## Computed work function and mean nearest-neighbour distance across films that contain germanium

The table below lists the work function and mean nearest-neighbour distance of 6 films that contain germanium, all calculated with r2SCAN+D3(BJ)-ATM in the unnamed code.

```
crystal         crystal structure   film  work function (eV)  mean nearest-neighbour distance (Å)
HfTiSi3Ge(100)                 C2  6.5 Å               4.147                                2.536
TiWSi2Ge2(110)               F222  8.2 Å               4.237                                2.507
WSiGe(110)                   I4mm  7.0 Å               4.335                                2.526
VGe2(11-20)                P6_222  4.0 Å               4.561                                2.472
PdGe(001)                    Pnma  9.3 Å               4.638                                2.488
TiGe2(100)                   Fddd  4.9 Å               4.712                                2.413
```

The work function and the mean nearest-neighbour distance broadly run against each other here: where the first is larger, the second is usually smaller. This does not hold for WSiGe(110) and TiWSi2Ge2(110): the work function of WSiGe(110) is larger (4.335 eV compared with 4.237 eV), but its mean nearest-neighbour distance is larger, 2.526 Å against 2.507 Å.

Splitting the table, the 3 crystals that contain silicon come to a mean work function of 4.240 eV, and the others to 4.637 eV. TiGe2(100) has the largest work function in the table at 4.712 eV, while HfTiSi3Ge(100) has the smallest at 4.147 eV.